For 19 crystals of space group I4/mmm we calculated the density and volume per atom with PBE in VASP 6.6.1, and the table collects those values. The mean atomic mass is set by the formula alone, and the calculations don't enter into it.

| crystal | density (g/cm³) | mean atomic mass (u) | volume per atom (Å³) |
|---|---|---|---|
| TaPb2 | 13.95 | 198.4 | 23.62 |
| Rh2Ru | 10.23 | 102.3 | 16.60 |
| WSe3 | 9.96 | 105.2 | 17.53 |
| Bi4O | 9.29 | 170.4 | 30.47 |
| HfAg2Sn2 | 9.23 | 126.3 | 22.73 |
| Zn2Cu | 7.92 | 64.8 | 13.58 |
| CaBi2 | 6.92 | 152.7 | 36.65 |
| Ge2Sn | 6.64 | 88.0 | 22.01 |
| Sn2As2Te | 6.43 | 103.0 | 26.61 |
| CsAs2 | 5.38 | 94.3 | 29.12 |
| Zn5O2 | 5.33 | 51.3 | 15.96 |
| Zr2H3 | 4.60 | 37.1 | 13.38 |
| ZnBe2Te2Se | 4.58 | 69.6 | 25.22 |
| MgZn4O | 4.29 | 50.3 | 19.49 |
| GeP4 | 3.98 | 39.3 | 16.42 |
| YS3 | 3.81 | 46.3 | 20.18 |
| Sr3N | 3.79 | 69.2 | 30.32 |
| Mg5SiN2 | 2.10 | 22.2 | 17.55 |
| CaBe3 | 2.02 | 16.8 | 13.83 |

There's a tendency here. Where the mean atomic mass is higher, the volume per atom is usually larger as well. If you compare WSe3 with Sr3N, it goes against the trend. WSe3 has the higher mean atomic mass (105.2 u against 69.2 u), and still its volume per atom (17.53 Å³) is smaller than that of Sr3N (30.32 Å³). The volume per atom spans from 13.38 Å³ for Zr2H3 up to 36.65 Å³ for CaBi2.

It helps to remember that PBE tends to give slightly larger volumes than measured, so the densities are slightly low.